Below are 11 sheets that contain hafnium with their energy above the bulk and mean nearest-neighbour distance. Each value was computed in MACE at the MACE-MPA-0+D3(BJ) level.

| crystal | form | energy above the bulk (J/m²) | mean nearest-neighbour distance (Å) |
|---|---|---|---|
| HfS2 | 5 layers | 0.375 | 2.54 |
| HfSn2Se6 | 2 layers | 0.376 | 2.69 |
| Hf2Sn2Se3S5 | single layer | 0.431 | 2.59 |
| Hf4Se3S5 | single layer | 0.421 | 2.57 |
| Hf2Se3S | 3 layers | 0.474 | 2.60 |
| ZrHfN2Cl2 | single layer | 0.327 | 2.34 |
| ZrHf2TiBr4N4 | 2 layers | 0.216 | 2.28 |
| Hf4Se5S3 | 2 layers | 0.461 | 2.58 |
| ZrHf2Ti2S10 | single layer | 0.405 | 2.46 |
| HfNCl | 2 layers | 0.376 | 2.32 |
| HfSn4S10 | single layer | 0.394 | 2.57 |

In most cases, where the mean nearest-neighbour distance is larger, the energy above the bulk is higher. The trend fails for HfSn2Se6 against Hf4Se3S5. Mean nearest-neighbour distance: 2.69 Å and 2.57 Å. Energy above the bulk: 0.376 J/m² and 0.421 J/m². The energy above the bulk of HfSn2Se6 is lower despite the larger mean nearest-neighbour distance. The energy above the bulk is highest for Hf2Se3S and lowest for ZrHf2TiBr4N4. The two values are 0.474 J/m² and 0.216 J/m².